# Crystals of two elements: minimum direct gaps

The table covers 6 crystals of two elements. Their minimum direct gaps were obtained from calculations with PBE+SOC in FLEUR. All calculations start from structures previously relaxed with PBE. No calculation is involved in the mean atomic mass. It is fixed by the formula.

| crystal | mean atomic mass (u) | minimum direct gap (eV) |
|---|---|---|
| Al2Os (I4/mmm) | 81.40 | 1.15 |
| TiO2 (fluorite) | 26.62 | 1.79 |
| CdTe (zinc blende) | 120.00 | 0.30 |
| SrO (rock salt) | 51.81 | 3.39 |
| CeO2 (fluorite) | 57.37 | 1.91 |
| Y2O3 (P-3m1) | 45.16 | 4.42 |

A higher mean atomic mass mostly goes with a smaller minimum direct gap. The trend does not hold for SrO compared with TiO2. With a mean atomic mass of 51.81 u against 26.62 u, SrO still has the larger minimum direct gap, 3.39 eV against 1.79 eV. Y2O3 marks the upper end of the minimum direct gap range with 4.42 eV, and CdTe the lower end with 0.30 eV.